# Crystals that contain selenium: minimum direct gaps

The table below gives the minimum direct gaps of 18 crystals that contain selenium, calculated with mBJ in VASP. Each structure had already been relaxed with PBE, and these calculations were performed on the resulting geometries. Of the quantities tabulated, only the mean atomic mass is obtained from the formula rather than calculated.

```
crystal      structure  mean atomic mass (u)  minimum direct gap (eV)
Ag3SbSe3           R3c                    97                    1.517
Cd3HgTe2Se2       P3m1                   119                    0.730
Al2SeS          Pmn2_1                    41                    2.825
MgCdSe2           P3m1                    74                    2.543
Ag3AsSe3           R3c                    91                    1.589
Ge2SnTe2Se        Imm2                   100                    0.229
Mg5TeSe2S2       I-4m2                    47                    3.234
Cd4Se3S             Cm                    90                    2.007
Zr3TiSe8          Amm2                    79                    1.138
Cd2HgSeS2         P3m1                    95                    1.332
BeCd2SeS2         P3m1                    63                    2.105
ZnCdSe2            R3m                    84                    2.010
GaCuSe2          I-42d                    73                    0.826
ZnSeO4            Pnma                    35                    4.360
SiSnSe4           Fmm2                    77                    1.711
Ag3PSe3            R3c                    84                    1.762
CdPbTeSe           R3m                   132                    1.428
Pb2TeSe          P-4m2                   155                    1.458
```

The largest minimum direct gap in the table belongs to ZnSeO4 (4.360 eV). The smallest minimum direct gap belongs to Ge2SnTe2Se (0.229 eV). As a rule, though not without exceptions, the crystals with a higher mean atomic mass are those with a smaller minimum direct gap. Ag3AsSe3 and GaCuSe2 illustrate an exception: the mean atomic mass of Ag3AsSe3 (91 u) is higher than that of GaCuSe2 (73 u), but the minimum direct gap of Ag3AsSe3 (1.589 eV) is larger than that of GaCuSe2 (0.826 eV). Ag3SbSe3 and Zr3TiSe8 also run against the tendency, in that the higher mean atomic mass belongs to Ag3SbSe3 (97 u, against 79 u for Zr3TiSe8), while the minimum direct gap of Ag3SbSe3, 1.517 eV, is larger than the 1.138 eV found for Zr3TiSe8.